# Calculated Fermi velocity, net spin moment per atom and degree of spin polarisation near the Fermi level of crystals of two elements

The Fermi velocity, net spin moment per atom and degree of spin polarisation near the Fermi level reported here for 10 crystals of two elements are calculated values. They were obtained with SIESTA, using BLYP. The structures used here were obtained from a previous relaxation with PBEsol. The mean atomic mass is not a calculated quantity. It follows directly from the chemical formula.

```
crystal	structure	mean Fermi velocity (×10⁵ m/s)	mean atomic mass (u)	net moment per atom (μB)	degree of spin polarisation (%)
NiPt	R-3m	3.415	127	0.5	65.9
MnIr	CsCl type	3.389	124	2.0	79.8
CoAg	R-3m	3.309	83	0.8	73.6
CoPd	C2/m	2.734	83	1.1	79.1
Co3Rh	Cu3Au type	3.085	70	1.4	41.5
CoCu3	Cmmm	3.504	62	0.3	49.9
CoCu3	Pmmm	3.109	62	0.4	63.4
FeNi	R-3m	3.682	57	1.6	54.7
Ti2Co	I4/mmm	2.798	52	0.1	5.1
Fe3Si	Fm-3m	2.704	49	1.2	12.8
```

With 79.8 %, MnIr has the highest degree of spin polarisation near the Fermi level of all crystals in the table, whereas the degree of spin polarisation near the Fermi level of Ti2Co is lowest, at 5.1 %. The degrees of spin polarisation near the Fermi level and mean atomic masses in the table are broadly correlated: crystals with a higher degree of spin polarisation near the Fermi level mostly show a higher mean atomic mass. Counter to this tendency, the mean atomic mass of CoPd (83 u) is lower than that of NiPt (127 u), even though the degree of spin polarisation near the Fermi level of CoPd is higher (79.1 % vs 65.9 %). MnIr and CoPd have nearly the same degree of spin polarisation near the Fermi level (79.8 % and 79.1 %), but their mean atomic masses differ clearly (124 u and 83 u).